**Sheets that contain iodine: energy above the bulk and band gap**

Listed below are the energy above the bulk and band gap of 6 sheets that contain iodine. All values were calculated with PBE+D3(BJ) using ABINIT.

| crystal | form | energy above the bulk (J/m²) | band gap (eV) |
|---|---|---|---|
| Ce2TeI2 | 2 layers | 0.270 | 0.000 |
| PbI2 | single layer | 0.194 | 2.591 |
| BiSbS2I2 | 2 layers | 0.596 | 1.632 |
| CdI2 | 3 layers | 0.232 | 2.325 |
| MgI2 | single layer | 0.215 | 3.638 |
| InAgI4 | 3 layers | 0.258 | 0.528 |

A tendency is seen for the energy above the bulk to be lower in crystals whose band gap is larger. BiSbS2I2 does not follow this tendency. Compared with Ce2TeI2, it has the larger band gap (1.632 eV against 0.000 eV), but the higher energy above the bulk (0.596 J/m² against 0.270 J/m²). The energy above the bulk ranges from 0.194 J/m² for PbI2 to 0.596 J/m² for BiSbS2I2.